Calculated mean nearest-neighbour distance and maximum zone-centre phonon frequency without LO shift of crystals of space group Cm

In the following table, 12 crystals of space group Cm are compared by their mean nearest-neighbour distance and maximum zone-centre phonon frequency without LO shift, each value calculated with SevenNet-l3i5+D3(BJ) in SevenNet.

| crystal | mean nearest-neighbour distance (Å) | max. phonon at Γ, no LO shift (cm⁻¹) |
|---|---|---|
| Al2GaB3N6 | 1.6107 | 1294 |
| MgSiO3 | 1.7427 | 942 |
| In2SiGeO7 | 1.7675 | 1043 |
| Y2SiGeO7 | 1.7893 | 992 |
| Y2AlGaO6 | 1.9969 | 750 |
| Sc3AlInN5 | 2.1607 | 649 |
| Zn7HgSe2S6 | 2.3606 | 328 |
| W3MoSe2S6 | 2.4249 | 425 |
| In4TeSeS2 | 2.5920 | 268 |
| Sn2Se3S | 2.6588 | 278 |
| In6Se5S | 2.6597 | 263 |
| GeSnBi4Te8 | 3.0322 | 161 |

At one end of the range lies Al2GaB3N6, with a maximum zone-centre phonon frequency without LO shift of 1294 cm⁻¹. At the other lies GeSnBi4Te8, with 161 cm⁻¹. On the whole, a higher maximum zone-centre phonon frequency without LO shift goes with a smaller mean nearest-neighbour distance in this table.

For In2SiGeO7 and MgSiO3 the tendency does not hold. With 1043 cm⁻¹, the maximum zone-centre phonon frequency without LO shift of In2SiGeO7 is higher than the 942 cm⁻¹ of MgSiO3, yet its mean nearest-neighbour distance, 1.7675 Å, is larger than 1.7427 Å. A mean maximum zone-centre phonon frequency without LO shift of 312 cm⁻¹ is found for the 5 crystals that contain selenium, compared with 833 cm⁻¹ for the others.

Some of these crystals exist only on paper, and calculations like these do not show which of them can be made.